# Crystals that contain zinc: calculated effective electron mass and volume per atom

Below are 14 crystals that contain zinc with their effective electron mass and volume per atom, as calculated using GPAW 26.7.0 with PBE.

```
crystal            electron mass (mₑ)  volume per atom (Å³)
MgZnO2 (P-4m2)                  0.263                  12.3
ZnTl2I2Cl2 (P2_1)               0.692                  37.4
ZnSiN2 (R3m)                    0.207                  10.8
ZnSe (P3m1)                     0.093                  23.5
ZnCd2HgS4 (P3m1)                0.096                  24.7
ZnHgPb6Te8 (P2/m)               0.135                  34.5
ZnBeCdTe3 (P3m1)                0.104                  29.1
ZnCdGeO4 (Pmma)                 0.160                  12.2
ZnCdTe2 (R3m)                   0.065                  32.5
ZnCdHg4Te6 (C2)                 0.345                  32.5
Zn3Te2Se (P3m1)                 0.083                  27.3
ZnTl2Cl4 (P2_1)                 0.854                  32.0
ZrZnO3 (R3c)                    0.483                  11.9
MgZn3O4 (Amm2)                  0.222                  12.9
```

The largest volume per atom in the table belongs to ZnTl2I2Cl2 (37.4 Å³), the smallest to ZnSiN2 (10.8 Å³). In this set, knowing the effective electron mass of a crystal says little about its volume per atom. Averaged over the 4 crystals that contain oxygen, the volume per atom is 12.3 Å³, against 28.4 Å³ for the rest.